**Point defects in crystals that contain sulfur: maximum shift of a host atom, defect formation energy and outward shift of the neighbours**

The table lists the maximum shift of a host atom, defect formation energy and outward shift of the neighbours of 14 point defects in crystals that contain sulfur. All values were calculated with PBEsol in GPAW 26.7.0.

```
crystal      crystal structure                                               defect  max. shift of a host atom (Å)  defect formation energy (eV)  mean outward shift of neighbours (Å)
MgAl2Se2S2              I4_1md                         Al vacancy, cell of 27 atoms                          0.308                         5.338                                 0.105
SnPb3TeSe2S               Pmmm                   Te-on-S antisite, cell of 32 atoms                          0.126                         0.698                                 0.122
HfSeS                        –            S-on-Se antisite, sheet, cell of 36 atoms                          0.024                        -0.443                                -0.010
InTlS2                    R-3m                         In vacancy, cell of 27 atoms                          0.195                         4.097                                 0.189
TiS2                     Fd-3m                          S vacancy, cell of 23 atoms                          0.344                         1.783                                 0.292
InS                       Pnnm                          S vacancy, cell of 31 atoms                          0.389                         1.178                                -0.340
ZrSnS4                    Imma  S vacancy (next to 1 Sn and 2 Zr), cell of 23 atoms                          0.414                         1.984                                 0.195
MgZn2BeS4                  R3m                         Mg vacancy, cell of 31 atoms                          0.181                         5.211                                -0.119
Zn2BeCdS4                 P3m1                  Zn-on-Cd antisite, cell of 32 atoms                          0.202                        -0.598                                -0.138
W2MoS6                       –            S-on-Mo antisite, sheet, cell of 36 atoms                          0.095                         6.168                                 0.048
ZrTiS4                  P2_1/m  S vacancy (next to 1 Ti and 2 Zr), cell of 23 atoms                          0.476                         2.256                                 0.287
Zn7HgTe2S6                P3m1     Te-on-S antisite (site 2 of 6), cell of 48 atoms                          0.216                         0.611                                 0.213
CdS                zinc blende                          S vacancy, cell of 31 atoms                          0.428                         2.862                                -0.428
Mo3Te2S4                     –     S vacancy (site 1 of 4), sheet, cell of 26 atoms                          0.086                         2.849                                -0.031
```

Outward shift of the neighbours and maximum shift of a host atom show no clear relation in this table. The maximum shift of a host atom of the S vacancy in ZrTiS4 is the largest in this set, at 0.476 Å. At the other end, the S-on-Se antisite in HfSeS has a maximum shift of a host atom of 0.024 Å. Only neutral defects are included. Their energies assume that atoms are exchanged with the pure elements.